I ran PW91 calculations in SIESTA 5.4.2 for 6 crystals of space group Pmmm. The table gives their formation energy and volume per atom. The mean atomic mass is not a result of the calculations. It follows from the formula.

| crystal | formation energy (eV/atom) | volume per atom (Å³) | mean atomic mass (u) |
|---|---|---|---|
| Si3GeO8 | -2.299 | 8.6 | 23.7 |
| Ti3GeO8 | -2.756 | 10.5 | 28.7 |
| V3WO8 | -2.488 | 10.4 | 38.7 |
| GeSn3O8 | -1.469 | 12.3 | 46.4 |
| Nb3WO8 | -2.553 | 11.8 | 49.2 |
| Ta3WO8 | -2.588 | 11.8 | 71.2 |

Crystals with a higher mean atomic mass mostly have a larger volume per atom as well. It is a tendency, not a strict rule. Ta3WO8 and GeSn3O8 go against this. Ta3WO8 has the higher mean atomic mass, 71.2 u against 46.4 u. Yet its volume per atom is smaller, 11.8 Å³ against 12.3 Å³. The volume per atom ranges from 8.6 Å³ for Si3GeO8 to 12.3 Å³ for GeSn3O8.